Calculated density of states near the Fermi level, mean nearest-neighbour distance, elastic constant C11 and formation energy for crystals that contain tantalum

For 8 crystals that contain tantalum, we compute the density of states near the Fermi level, mean nearest-neighbour distance, elastic constant C11 and formation energy with r2SCAN, using VASP 6.6.1, and collect the results in the table below.

```
crystal            DOS within 0.2 eV of the Fermi level (states/eV per atom)  mean nearest-neighbour distance (Å)  C11 (GPa)  formation energy (eV/atom)
TaC (zinc blende)                                                      0.319                                 2.09      349.7                     −0.2501
TiTaSi2 (P4/mmm)                                                       0.542                                 2.55      216.2                     −0.2761
HfTaGe2 (P4/mmm)                                                       0.476                                 2.65      231.3                     −0.2981
HfTaSi2 (P4/mmm)                                                       0.476                                 2.61      228.4                     −0.3066
ZrTaSi2 (P4/mmm)                                                       0.483                                 2.62      218.9                     −0.3766
TaSi2 (P6_422)                                                         0.327                                 2.57      382.3                     −0.4479
TaC (rock salt)                                                        0.305                                 2.23      739.7                     −0.7240
TaN (WC type)                                                          0.029                                 2.23      677.8                     −1.3509
```

Of all the crystals here, TaC (rock salt) shows the highest elastic constant C11, at 739.7 GPa, while TiTaSi2 shows the lowest elastic constant C11, at 216.2 GPa. The elastic constant C11 and the density of states near the Fermi level mostly move in opposite directions: a higher elastic constant C11 usually comes with a lower density of states near the Fermi level. Compared with TaC (zinc blende), TaSi2 goes against the trend. It has a higher elastic constant C11, 382.3 GPa instead of 349.7 GPa, and still its density of states near the Fermi level of 0.327 states/eV per atom is higher than the 0.319 states/eV per atom of TaC (zinc blende).